## Bulk modulus, Young's modulus and volume per atom of crystals of space group P4/mmm

This table gives bulk modulus, Young's modulus and volume per atom for 9 crystals of space group P4/mmm. They were computed in SIESTA 5.4.2 at the PBE level. The mean atomic mass is taken from the formula rather than from the calculations. Measured volumes are usually slightly smaller than those from PBE, and measured densities slightly higher.

```
crystal   bulk modulus (GPa)  mean atomic mass (u)  Young's modulus (GPa)  volume per atom (Å³)
BaPdO2                    96                    69                 132.35                  16.5
HgRu2Si                  191                   108                 216.48                  15.1
Cr2FeRuN                 296                    55                 422.51                  10.8
SrCa2La                   22                    77                  30.51                  41.7
TaCo2Ru                  258                   100                 326.10                  13.0
Ca2AsH                    43                    39                  74.73                  22.4
NiRu                     257                    80                 307.66                  12.4
Li2MgHg                   37                    60                  46.43                  18.3
NaCdO2                    90                    42                 106.74                  12.8
```

- At 41.7 Å³, the volume per atom of SrCa2La is the largest in the table. The smallest is that of Cr2FeRuN, at 10.8 Å³.
- Where the bulk modulus is higher, the volume per atom is mostly smaller.
- HgRu2Si departs from this pattern relative to NaCdO2. Its bulk modulus is higher, 191 GPa against 90 GPa, while its volume per atom is larger, 15.1 Å³ against 12.8 Å³.
- Of the crystals, 4 contain ruthenium. Their mean volume per atom is 12.8 Å³, compared with 22.3 Å³ for the remainder.